For 12 crystals of space group R-3c, the elastic constant C44, elastic constant C33 and volume per atom were calculated with SevenNet-l3i5 using SevenNet 0.13.0. The results are collected in the following table.

```json
[
  {"crystal": "ScInSe3", "C44 (GPa)": 16.44, "C33 (GPa)": 49, "volume per atom (Å³)": 26.60},
  {"crystal": "CuAu2Sn3", "C44 (GPa)": 18.93, "C33 (GPa)": 115, "volume per atom (Å³)": 22.43},
  {"crystal": "CuAg2Sn3", "C44 (GPa)": 23.04, "C33 (GPa)": 106, "volume per atom (Å³)": 22.41},
  {"crystal": "CdCS3", "C44 (GPa)": 6.23, "C33 (GPa)": 50, "volume per atom (Å³)": 21.07},
  {"crystal": "CuPd2Sn3", "C44 (GPa)": 31.21, "C33 (GPa)": 130, "volume per atom (Å³)": 20.30},
  {"crystal": "Ni2CuSn3", "C44 (GPa)": 47.08, "C33 (GPa)": 134, "volume per atom (Å³)": 17.89},
  {"crystal": "Zr3C2", "C44 (GPa)": 77.98, "C33 (GPa)": 292, "volume per atom (Å³)": 15.73},
  {"crystal": "Zr3O2", "C44 (GPa)": 62.27, "C33 (GPa)": 351, "volume per atom (Å³)": 14.56},
  {"crystal": "CuBiO3", "C44 (GPa)": 43.84, "C33 (GPa)": 75, "volume per atom (Å³)": 13.94},
  {"crystal": "AlInO3", "C44 (GPa)": 86.59, "C33 (GPa)": 271, "volume per atom (Å³)": 10.26},
  {"crystal": "LiOsO3", "C44 (GPa)": 93.90, "C33 (GPa)": 190, "volume per atom (Å³)": 10.13},
  {"crystal": "Al2O3", "C44 (GPa)": 127.81, "C33 (GPa)": 448, "volume per atom (Å³)": 8.75}
]
```

The elastic constant C44 ranges from 6.23 GPa for CdCS3 to 127.81 GPa for Al2O3. On the whole, the volume per atom is smaller where the elastic constant C44 is higher, though the tendency is not strict.

Comparing CuAu2Sn3 with CdCS3 gives a counterexample. The elastic constant C44 is higher for CuAu2Sn3 (18.93 GPa against 6.23 GPa), while the volume per atom is larger (22.43 Å³ against 21.07 Å³). Taking the 5 crystals that contain oxygen as a group gives a mean elastic constant C44 of 82.88 GPa, compared with 31.56 GPa for the rest of the table.